### Log entry: net spin moments per atom of crystals of space group R-3

Table of net spin moments per atom for 9 crystals of space group R-3. The calculations were done in FLEUR with WC. Before these calculations, all structures had been relaxed with PBEsol. The mean atomic mass doesn't depend on the calculations at all. It follows from the formula.

\begin{tabular}{lrr}
\hline
crystal & mean atomic mass (u) & net moment per atom (μB) \\
\hline
Co6Ir & 77.97 & 1.3 \\
FeCo12Ir & 68.23 & 1.6 \\
Cr2Se3 & 68.18 & 0.0 \\
TiFeO3 & 30.34 & 0.8 \\
AlRuBi2O6 & 64.20 & 0.1 \\
CuSnF6 & 37.03 & 0.0 \\
Cr2Te3 & 97.36 & 0.0 \\
FeCo6 & 58.49 & 1.7 \\
MnSnO3 & 44.33 & 1.0 \\
\hline
\end{tabular}

Splitting the table: the 3 crystals that contain cobalt average 1.5 μB in net spin moment per atom, the rest 0.3 μB. In this table, net spin moment per atom and mean atomic mass don't show any clear relation.